Maximum zone-centre phonon frequency without LO shift, volume per atom, minimum direct gap and effective electron mass of crystals that contain sulfur

The table lists the maximum zone-centre phonon frequency without LO shift, volume per atom, minimum direct gap and effective electron mass of 10 crystals that contain sulfur. All values were calculated with PBEsol in the unnamed code.

| crystal | structure | max. phonon at Γ, no LO shift (cm⁻¹) | volume per atom (Å³) | minimum direct gap (eV) | electron mass (mₑ) |
|---|---|---|---|---|---|
| MgZn4Se4S | R3m | 333.35 | 22.40 | 1.4 | 0.122 |
| LuAgS2 | I4_1/amd | 296.81 | 20.15 | 2.4 | 0.251 |
| TiZnCu2S4 | I-42m | 411.14 | 18.35 | 0.8 | 1.067 |
| Be2InCuS4 | I-42m | 549.49 | 17.24 | 1.6 | 0.257 |
| Li2ZnSiSe2S2 | C2 | 507.90 | 20.30 | 2.3 | 0.232 |
| ZnCd3HgS5 | Cm | 306.40 | 23.61 | 0.7 | 0.095 |
| SiS2 | C222_1 | 551.65 | 23.49 | 2.6 | 0.866 |
| Ta3VS10 | Pm | 606.43 | 26.41 | 0.8 | 1.575 |
| Be2GaCuS4 | I-42m | 561.22 | 16.13 | 2.4 | 0.498 |
| GaCuS2 | I-42d | 356.43 | 18.27 | 0.8 | 0.125 |

A larger effective electron mass usually means a higher maximum zone-centre phonon frequency without LO shift in this table. The link is a tendency, not an exact one. LuAgS2 and MgZn4Se4S do not fit the tendency. LuAgS2 has a larger effective electron mass (0.251 mₑ, against 0.122 mₑ for MgZn4Se4S). Its maximum zone-centre phonon frequency without LO shift is lower all the same (296.81 cm⁻¹, against 333.35 cm⁻¹). TiZnCu2S4 and Be2InCuS4 give another counterexample. Here TiZnCu2S4 has a larger effective electron mass than Be2InCuS4, at 1.067 mₑ versus 0.257 mₑ. But the maximum zone-centre phonon frequency without LO shift of TiZnCu2S4 is lower, at 411.14 cm⁻¹ versus 549.49 cm⁻¹.